Data set: crystals that contain strontium and their volume per atom, transverse speed of sound and Young's modulus

Below are 10 crystals that contain strontium. Their volume per atom, transverse speed of sound and Young's modulus were computed at the HSE06 level with VASP.

| crystal | structure | volume per atom (Å³) | transverse speed of sound (km/s) | Young's modulus (GPa) |
|---|---|---|---|---|
| SrTiO3 | cubic perovskite | 11.84 | 4.9 | 307.55 |
| Sr2NbAlO6 | Fm-3m | 11.74 | 4.6 | 288.52 |
| Sr2TiSnO6 | Fm-3m | 12.60 | 4.3 | 268.09 |
| SrSnO3 | cubic perovskite | 13.37 | 4.0 | 249.36 |
| Sr2LuFeO6 | Fm-3m | 12.70 | 3.5 | 206.03 |
| Sr2YFeO6 | Fm-3m | 12.93 | 3.7 | 186.01 |
| SrO | rock salt | 17.23 | 3.4 | 145.87 |
| SrMg2AsP | P3m1 | 24.02 | 3.5 | 99.22 |
| SrO | P6_3/mmc | 20.35 | 2.6 | 73.52 |
| SrO | zinc blende | 21.84 | 2.0 | 44.77 |

Next we compare the transverse speed of sound with the Young's modulus. Crystals with a higher transverse speed of sound mostly have a higher Young's modulus as well. An example against the trend is Sr2YFeO6 compared with Sr2LuFeO6. With 3.7 km/s against 3.5 km/s, Sr2YFeO6 has the higher transverse speed of sound. Its Young's modulus, however, is lower: 186.01 GPa against 206.03 GPa. Look at the column for the Young's modulus. Its largest entry, 307.55 GPa, is that of SrTiO3. Its smallest entry, 44.77 GPa, is that of SrO (zinc blende).